Density, mean nearest-neighbour distance and formation energy of crystals of three elements, as calculated

For 20 crystals of three elements we calculated the density, mean nearest-neighbour distance and formation energy with PBE in VASP, and the table collects the results. We didn't compute the mean atomic mass. It is set by the formula of each crystal.

| crystal | structure | density (g/cm³) | mean atomic mass (u) | mean nearest-neighbour distance (Å) | formation energy (eV/atom) |
|---|---|---|---|---|---|
| Hf3RuN2 | Cc | 13.0 | 110.76 | 2.1671 | -0.944 |
| ZrTa3C4 | Pm-3m | 12.2 | 85.26 | 2.2643 | -0.722 |
| ZrTaMo | Cmme | 10.9 | 122.71 | 2.6842 | 0.048 |
| HfNb2N3 | P2/m | 10.1 | 67.72 | 2.2110 | -1.261 |
| Zr3Ag4Ge2 | P-62m | 8.3 | 94.49 | 2.7233 | -0.335 |
| InCu6Sn | Pmm2 | 8.2 | 76.85 | 2.5878 | 0.257 |
| ZnPb3Se4 | R-3m | 7.7 | 125.36 | 2.9688 | -0.491 |
| Ge4PbC3 | P3m1 | 6.6 | 66.72 | 2.0043 | 0.826 |
| Cd2TeS | R-3m | 6.5 | 96.12 | 2.8632 | -0.343 |
| In4As3N | P-43m | 5.7 | 87.26 | 2.4239 | -0.031 |
| Al2FeCo | Pmc2_1 | 5.6 | 42.19 | 2.4650 | -0.301 |
| Zn6SnO7 | Imm2 | 5.6 | 44.50 | 2.0277 | -1.332 |
| Mn2TeS | Cm | 4.2 | 67.38 | 2.5177 | -0.246 |
| FeSbS4 | Cmmm | 4.1 | 50.97 | 2.3628 | -0.021 |
| Si2SnC | Fmm2 | 4.1 | 46.72 | 2.0036 | 0.394 |
| SrSnS3 | P6_3mc | 3.8 | 60.50 | 2.6443 | -0.895 |
| LiMgSn | half-Heusler | 3.7 | 49.98 | 2.7835 | -0.112 |
| Sr4S3O | Pm-3m | 3.7 | 57.83 | 2.9531 | -2.152 |
| K8Sb5P | Cm | 2.8 | 68.04 | 3.2155 | -0.407 |
| V3InO6 | R3 | 2.6 | 36.36 | 1.7735 | -1.897 |

The density and the formation energy seem unrelated for these crystals, at least in any way the table makes clear. In4As3N and Zn6SnO7 have nearly the same density, 5.7 g/cm³ and 5.6 g/cm³, but their formation energy differs clearly: -0.031 eV/atom against -1.332 eV/atom.

Keep in mind that volumes from PBE are usually slightly larger than measured ones, which makes the densities slightly too low.